Tblite 0.8.0 was used with GFN1-xTB to calculate the density and volume per atom of the 10 crystals that contain oxygen tabulated below. Mean atomic masses are included for reference and are derived from the formulae, not from the calculations.

```json
[
  {"crystal": "Ru2O3", "structure": "C2/c", "density (g/cm³)": 7.492, "volume per atom (Å³)": 11.1, "mean atomic mass (u)": 50},
  {"crystal": "Ga4CdSnO8", "structure": "F-43m", "density (g/cm³)": 6.214, "volume per atom (Å³)": 12.2, "mean atomic mass (u)": 46},
  {"crystal": "Ga3InO6", "structure": "R3", "density (g/cm³)": 6.304, "volume per atom (Å³)": 11.1, "mean atomic mass (u)": 42},
  {"crystal": "Ga3InO6", "structure": "R-3", "density (g/cm³)": 6.325, "volume per atom (Å³)": 11.0, "mean atomic mass (u)": 42},
  {"crystal": "TiRu3O8", "structure": "Immm", "density (g/cm³)": 6.465, "volume per atom (Å³)": 10.3, "mean atomic mass (u)": 40},
  {"crystal": "Ga2O3", "structure": "R-3c", "density (g/cm³)": 5.974, "volume per atom (Å³)": 10.4, "mean atomic mass (u)": 37},
  {"crystal": "CaGa4O7", "structure": "C2/c", "density (g/cm³)": 4.497, "volume per atom (Å³)": 13.3, "mean atomic mass (u)": 36},
  {"crystal": "TiO", "structure": "P-62m", "density (g/cm³)": 5.255, "volume per atom (Å³)": 10.1, "mean atomic mass (u)": 32},
  {"crystal": "Ti4O5", "structure": "I4/m", "density (g/cm³)": 5.032, "volume per atom (Å³)": 10.0, "mean atomic mass (u)": 30},
  {"crystal": "Ti2O3", "structure": "Pnma", "density (g/cm³)": 5.408, "volume per atom (Å³)": 8.8, "mean atomic mass (u)": 29}
]
```

The largest volume per atom in the table belongs to CaGa4O7 (13.3 Å³), and the smallest to Ti2O3 (8.8 Å³). Crystals with a larger volume per atom generally also have a higher mean atomic mass, although the pattern is not without exceptions. CaGa4O7 and Ga3InO6 (R-3) go against this tendency. The volume per atom of CaGa4O7 is larger (13.3 Å³ compared with 11.0 Å³), but its mean atomic mass, at 36 u, is lower than the 42 u of Ga3InO6 (R-3). Taking only the 4 crystals that contain titanium, the mean volume per atom comes to 9.8 Å³. The other crystals give a mean of 11.5 Å³.